Below are 17 crystals of space group P-3m1 with their Poisson's ratio and shear modulus, each calculated with PET-OMat-S using UPET 0.3.1.

```
crystal   Poisson's ratio  shear modulus (GPa)
CuAgSn2            0.3660                17.37
Ti2CrN3            0.2656               131.94
CuAuSb2            0.3894                18.45
FeNi2Ir            0.3175                88.82
ZrV2N3             0.2893               114.36
YSc2N3             0.1981               133.98
Al3NiCu2           0.3493                44.64
Zr2CrCN2           0.2376               154.15
VCrP2              0.2060               129.08
CoNi7Si4           0.3620                63.08
Al6NiCu2           0.3195                39.58
Nb4V2C3            0.3601                64.26
NiCuTe2            0.3802                21.81
VWN2               0.2278               232.52
Ba2SrSi6           0.2205                35.58
CoCu               0.3216                66.82
Ta2NbGe3           0.3663                41.50
```

As a rule, the Poisson's ratio is lower where the shear modulus is higher, with some exceptions. One exception involves CoCu and Ba2SrSi6. The shear modulus of CoCu (66.82 GPa) exceeds that of Ba2SrSi6 (35.58 GPa), while its Poisson's ratio (0.3216) is higher than that of Ba2SrSi6 (0.2205). Another exception appears with VCrP2 and Zr2CrCN2. Although Zr2CrCN2 has the higher shear modulus, 154.15 GPa compared with 129.08 GPa for VCrP2, its Poisson's ratio of 0.2376 is higher than that of VCrP2, which is 0.2060. The mean Poisson's ratio is 0.2437 for the 5 crystals that contain nitrogen and 0.3299 for all other entries. At 0.3894, the Poisson's ratio of CuAuSb2 is the highest in the table. The lowest Poisson's ratio belongs to YSc2N3, with 0.1981.